### Comparison of crystals of four elements by volume per atom, minimum direct gap, effective electron mass and formation energy

Listed are 16 crystals of four elements together with their volume per atom, minimum direct gap, effective electron mass and formation energy. The numbers come from calculations with PBEsol, run in Quantum ESPRESSO.

| crystal | volume per atom (Å³) | minimum direct gap (eV) | electron mass (mₑ) | formation energy (eV/atom) |
|---|---|---|---|---|
| Al2GaIn2As5 (Cm) | 24.8 | 0.53 | 0.04 | −0.306 |
| Al4GaSb2As3 (I-4m2) | 25.1 | 0.66 | 0.12 | −0.283 |
| SrCa3Zn2N4 (Amm2) | 16.4 | 0.90 | 1.27 | −0.754 |
| ScAlIn2N4 (Cmmm) | 11.2 | 1.06 | 0.17 | −0.657 |
| Mg2HfTiO6 (Fm-3m) | 12.0 | 1.25 | 0.28 | −2.635 |
| YScIn2N4 (I-4m2) | 12.7 | 1.34 | 0.20 | −0.879 |
| ZrTiMn2O6 (R3) | 11.3 | 1.45 | 2.21 | −2.531 |
| Cs2TaNbO6 (Fm-3m) | 13.7 | 1.55 | 0.40 | −2.444 |
| AlGaCu2O4 (C2/m) | 10.4 | 1.55 | 0.53 | −1.743 |
| Na2TiMoO6 (R3) | 11.2 | 1.99 | 1.09 | −2.380 |
| ZrTi2Pb3O9 (Cmmm) | 12.8 | 2.11 | 0.69 | −2.409 |
| Mg2Ga3InO8 (R-3m) | 11.0 | 2.66 | 0.27 | −2.136 |
| CaTiO2F2 (R3m) | 11.1 | 2.88 | 4.03 | −3.318 |
| K2PNO6 (Pm) | 17.0 | 3.11 | 1.72 | −1.589 |
| KAlAgF5 (Pmmm) | 15.0 | 3.19 | 0.65 | −2.701 |
| Ca2ZrHfO6 (Fm-3m) | 13.6 | 3.49 | 0.51 | −3.265 |

The largest minimum direct gap in the table belongs to Ca2ZrHfO6, at 3.49 eV. At the other end, Al2GaIn2As5 has the smallest minimum direct gap, at 0.53 eV. The minimum direct gap mostly runs against the formation energy. Crystals whose formation energy is higher generally show a smaller minimum direct gap. A case that breaks the pattern is K2PNO6. Its formation energy of −1.589 eV/atom is higher than the −2.635 eV/atom of Mg2HfTiO6, and yet its minimum direct gap, at 3.11 eV, is larger than the 1.25 eV of Mg2HfTiO6. If you separate out the 10 crystals that contain oxygen, their mean minimum direct gap comes to 2.20 eV. The remaining crystals have a mean of 1.28 eV.